Point defects in crystals that contain potassium and their change in volume per atom and distance to the site's neighbours

I calculated the change in volume per atom and distance to the site's neighbours of 6 point defects in crystals that contain potassium with SevenNet-0+D3(BJ), running SevenNet, and set out the values in the table below.

<table>
<tr><th>crystal</th><th>crystal structure</th><th>defect</th><th>change in volume (%)</th><th>mean distance to neighbours (Å)</th></tr>
<tr><td>K2BaMgP2O8</td><td>P-3m1</td><td>Sn-doped, cell of 42 atoms</td><td>4.7</td><td>1.94</td></tr>
<tr><td>K2TaNbO6</td><td>R3m</td><td>Zr-doped, cell of 40 atoms</td><td>1.8</td><td>2.10</td></tr>
<tr><td>K4BrCl3</td><td>R-3m</td><td>S-doped, cell of 32 atoms</td><td>0.1</td><td>3.14</td></tr>
<tr><td>KBe2BO3F2</td><td>R32</td><td>H-doped, cell of 36 atoms</td><td>-1.7</td><td>1.42</td></tr>
<tr><td>K2Al2Sb2O7</td><td>P-3m1</td><td>Si-doped, cell of 26 atoms</td><td>-1.7</td><td>1.64</td></tr>
<tr><td>K3SbO4</td><td>P2/c</td><td>Na-doped, cell of 32 atoms</td><td>-2.2</td><td>2.57</td></tr>
</table>

I can see no clear relation between change in volume per atom and distance to the site's neighbours in this table. The largest change in volume per atom in the table belongs to Sn-doped K2BaMgP2O8 and the smallest to Na-doped K3SbO4.